The table below lists the density of states near the Fermi level and maximum atomic spin moment of 7 films that contain rhodium. All values were calculated with WC in FLEUR MaX-R8.1. Prior to these calculations, the structures were relaxed with PBEsol.

| crystal | crystal structure | film | DOS within 0.2 eV of the Fermi level (states/eV per atom) | max. spin moment of an atom (μB) |
|---|---|---|---|---|
| FeRh(110) | CsCl type | 12.6 Å | 0.9 | 3.199 |
| Ti5Al3Rh2(110) | – | 10 Å, Rh at the surface | 1.0 | 0.770 |
| Co3Rh2(0001) | – | 10 Å, Rh at the surface | 1.3 | 1.760 |
| Co4Pt2Rh3(001) | – | 12 Å, Pt at the surface | 1.5 | 1.767 |
| Co2Rh(001) | – | 12 Å, Co at the surface | 1.5 | 1.791 |
| Co4Rh3Ru2(001) | – | 12 Å, Ru at the surface | 1.5 | 1.719 |
| Fe2Co4Rh3(001) | – | 12 Å, Fe at the surface | 1.6 | 2.878 |

In the present set, the maximum atomic spin moment offers no clear indication of the density of states near the Fermi level. Of all the entries, FeRh(110) shows the largest maximum atomic spin moment (3.199 μB), while Ti5Al3Rh2(110) shows the smallest maximum atomic spin moment (0.770 μB).